Calculated maximum shift of a host atom and outward shift of the neighbours for point defects in crystals that contain europium

Calculated values only: maximum shift of a host atom and outward shift of the neighbours of 6 point defects in crystals that contain europium, obtained with VASP 6.6.1 at the PBEsol level.

```json
[
  {"crystal": "EuAl9CoPd", "crystal structure": "P-6m2", "defect": "Co-on-Al antisite (10-fold site), cell of 24 atoms", "max. shift of a host atom (Å)": 0.35, "mean outward shift of neighbours (Å)": -0.14},
  {"crystal": "EuAl2", "crystal structure": "cubic Laves", "defect": "Al-on-Eu antisite, cell of 24 atoms", "max. shift of a host atom (Å)": 0.13, "mean outward shift of neighbours (Å)": -0.02},
  {"crystal": "Eu2Ag2AsP", "crystal structure": "P-6m2", "defect": "Ag vacancy (next to 3 P), cell of 23 atoms", "max. shift of a host atom (Å)": 0.10, "mean outward shift of neighbours (Å)": -0.02},
  {"crystal": "EuB6", "crystal structure": "Pm-3m", "defect": "Eu vacancy, cell of 27 atoms", "max. shift of a host atom (Å)": 0.01, "mean outward shift of neighbours (Å)": -0.01},
  {"crystal": "Eu2Al3Ga", "crystal structure": "R-3m", "defect": "Ga-on-Al antisite, cell of 24 atoms", "max. shift of a host atom (Å)": 0.03, "mean outward shift of neighbours (Å)": 0.01},
  {"crystal": "Eu2CuAgP2", "crystal structure": "P-6m2", "defect": "Cu vacancy, cell of 23 atoms", "max. shift of a host atom (Å)": 0.08, "mean outward shift of neighbours (Å)": 0.07}
]
```

At 0.35 Å, the maximum shift of a host atom of the Co-on-Al antisite in EuAl9CoPd is the largest in the set, while the Eu vacancy in EuB6 sits at the bottom with 0.01 Å. The outward shift of the neighbours mostly runs against the maximum shift of a host atom here, with some exceptions. Compare the Cu vacancy in Eu2CuAgP2 with the Eu vacancy in EuB6. The maximum shift of a host atom of the Cu vacancy in Eu2CuAgP2 is 0.08 Å, that of the Eu vacancy in EuB6 0.01 Å, and yet the outward shift of the neighbours of the Cu vacancy in Eu2CuAgP2 (0.07 Å) is larger than that of the Eu vacancy in EuB6 (-0.01 Å). Mean maximum shift of a host atom: 0.17 Å for the 3 crystals that contain aluminium, 0.06 Å for all others.